Below are the defect formation energy and maximum atomic spin moment of 7 point defects in crystals that contain arsenic. None of these numbers comes from experiment. They were all calculated in GPAW at the r2SCAN level.

| crystal | crystal structure | defect | defect formation energy (eV) | max. spin moment of an atom (μB) |
|---|---|---|---|---|
| BAs | zinc blende | As interstitial, cell of 33 atoms | 8.20 | 0.3 |
| Tl3AsSe3 | R3m | As-on-Se antisite, cell of 28 atoms | 1.67 | 0.2 |
| In3AsP2 | Pmm2 | As interstitial, cell of 25 atoms | 3.11 | 0.2 |
| Al2GaSb2As | Imm2 | Sb vacancy, cell of 29 atoms | 3.58 | 0.2 |
| Ga3InAs4 | P-43m | As interstitial, cell of 33 atoms | 3.31 | 0.1 |
| Al7As6P | R3m | As vacancy (site 6 of 6), cell of 41 atoms | 4.51 | 0.1 |
| AlIn5As6 | P3m1 | As vacancy (site 3 of 6), cell of 35 atoms | 3.91 | 0.1 |

Now compare maximum atomic spin moment and defect formation energy. In this table there is no clear relation between them. Start with the extremes. The As interstitial in BAs has the highest defect formation energy in the table, at 8.20 eV. The As-on-Se antisite in Tl3AsSe3 has the lowest, at 1.67 eV.

The defects are neutral. Their energies are for atoms exchanged with the pure elements.